## Calculated band gap, electron affinity and ionisation energy of films that contain arsenic

Included here are 9 films that contain arsenic, each with its band gap, electron affinity and ionisation energy. The calculations were carried out in GPAW at the r2SCAN level. Structures were taken as relaxed with PBE prior to the calculations reported here.

```
crystal,crystal structure,film,band gap (eV),electron affinity (eV),ionisation energy (eV)
GaInAsP(11-20),R3m,8.3 Å,1.552,3.840,5.39
In3AsP2(100),I-4m2,8.5 Å,1.317,4.008,5.32
AlGa5As6(010),Cm,12.2 Å,1.280,4.017,5.30
GaAlAs2(11-20),R3m,10.2 Å,1.137,4.287,5.42
GaInAs2(11-20),P3m1,6.3 Å,1.121,4.347,5.47
LiCdAs(110),half-Heusler,8.9 Å,0.857,3.571,4.43
GaIn2As2P(11-20),P3m1,6.3 Å,0.817,4.498,5.32
Ga3As2P(010),Imm2,6.0 Å,0.710,4.759,5.47
BeGeAsP(11-20),R3m,9.5 Å,0.216,5.011,5.23
```

At 5.011 eV, the electron affinity of BeGeAsP(11-20) is the largest in the table, whereas that of LiCdAs(110), at 3.571 eV, is the smallest. Sorting the table by band gap shows that the electron affinity is mostly smaller where the band gap is larger, though not in every case. The trend does not hold for AlGa5As6(010) and LiCdAs(110). Although AlGa5As6(010) has the larger band gap of the two (1.280 eV versus 0.857 eV), its electron affinity of 4.017 eV is larger than that of LiCdAs(110) (3.571 eV).